Films that contain tungsten: calculated surface energy, band gap, mean nearest-neighbour distance and ionisation energy

This table summarises the surface energy, band gap, mean nearest-neighbour distance and ionisation energy of 9 films that contain tungsten. Each value comes from a PBE calculation run in Quantum ESPRESSO.

| crystal | crystal structure | film | surface energy (J/m²) | band gap (eV) | mean nearest-neighbour distance (Å) | ionisation energy (eV) |
|---|---|---|---|---|---|---|
| WO3(11-20) | P6/mmm | 8.7 Å | 1.27 | 0.74 | 1.92 | 6.9 |
| AlWN2(11-20) | P3m1 | 6.0 Å | 1.26 | 0.34 | 1.88 | 3.8 |
| Li2WGeO6(11-20) | R-3 | 7.6 Å | 0.98 | 2.00 | 1.85 | 7.3 |
| TiWO4(001) | P2_1/c | 5.0 Å | 0.84 | 0.39 | 1.88 | 4.8 |
| CaWO4(001) | I4_1/a | 8.6 Å | 0.41 | 3.99 | 1.90 | 7.6 |
| TiWO5(100) | Pmn2_1 | 3.8 Å | 0.40 | 2.70 | 1.78 | 7.0 |
| BaWO4(001) | I4_1/a | 9.7 Å | 0.34 | 4.53 | 1.96 | 7.0 |
| WSBr(001) | F-43m | 5.0 Å | 0.27 | 0.25 | 2.49 | 4.4 |
| ZnWO4(010) | P2/c | 11.6 Å | 0.25 | 3.03 | 1.88 | 7.2 |

On the whole, the band gap tends to rise with the ionisation energy. Compare Li2WGeO6(11-20) with BaWO4(001): the former has the higher ionisation energy, at 7.3 eV against 7.0 eV, but its band gap of 2.00 eV is smaller than the 4.53 eV of BaWO4(001). For WO3(11-20), the ionisation energy is 6.9 eV and the band gap 0.74 eV. For BaWO4(001), the figures are 7.0 eV and 4.53 eV, so a similar ionisation energy comes with a clearly different band gap. The highest ionisation energy in the table belongs to CaWO4(001), at 7.6 eV, and the lowest to AlWN2(11-20), at 3.8 eV.